The table lists volume per atom, maximum atomic spin moment and formation energy for 14 crystals that contain silicon, calculated with PBE in VASP.

<table>
<tr><th>crystal</th><th>structure</th><th>volume per atom (Å³)</th><th>max. spin moment of an atom (μB)</th><th>formation energy (eV/atom)</th></tr>
<tr><td>Fe5SiB2</td><td>I4/mcm</td><td>9.76</td><td>2.1</td><td>−0.36</td></tr>
<tr><td>Co5Si2B2</td><td>P6_3/mmc</td><td>10.44</td><td>0.0</td><td>−0.13</td></tr>
<tr><td>MnCoSi</td><td>Pnma</td><td>11.92</td><td>2.9</td><td>−0.44</td></tr>
<tr><td>V6NiSi</td><td>Pm-3</td><td>12.89</td><td>0.2</td><td>−0.28</td></tr>
<tr><td>V2CuSi4</td><td>Cmcm</td><td>12.96</td><td>0.0</td><td>−0.31</td></tr>
<tr><td>Fe2ReSi7</td><td>Cmcm</td><td>13.38</td><td>0.6</td><td>−0.27</td></tr>
<tr><td>Hf2Fe3Si</td><td>P6_3/mmc</td><td>14.10</td><td>1.6</td><td>−0.58</td></tr>
<tr><td>ZrCrSi2</td><td>Immm</td><td>14.89</td><td>0.0</td><td>−0.62</td></tr>
<tr><td>Ru4SiPb</td><td>P-6m2</td><td>15.40</td><td>0.6</td><td>0.40</td></tr>
<tr><td>TmFe2SiGe</td><td>I4mm</td><td>15.53</td><td>1.4</td><td>−0.49</td></tr>
<tr><td>NdFeAgSi3</td><td>P-6m2</td><td>16.46</td><td>3.1</td><td>−0.22</td></tr>
<tr><td>Ni3Si3Pb2P6</td><td>I-43m</td><td>17.60</td><td>0.2</td><td>−0.08</td></tr>
<tr><td>Ba2La3Ni3Si4</td><td>P-62m</td><td>24.96</td><td>0.0</td><td>−0.48</td></tr>
<tr><td>CoCu2SiTe4</td><td>I-42m</td><td>26.27</td><td>1.8</td><td>−0.02</td></tr>
</table>

In this set, formation energy does not follow maximum atomic spin moment in any clear way. The 3 crystals that contain nickel have a mean maximum atomic spin moment of 0.1 μB. The others average 1.3 μB.

PBE usually gives volumes slightly larger than measured, and so densities slightly too low.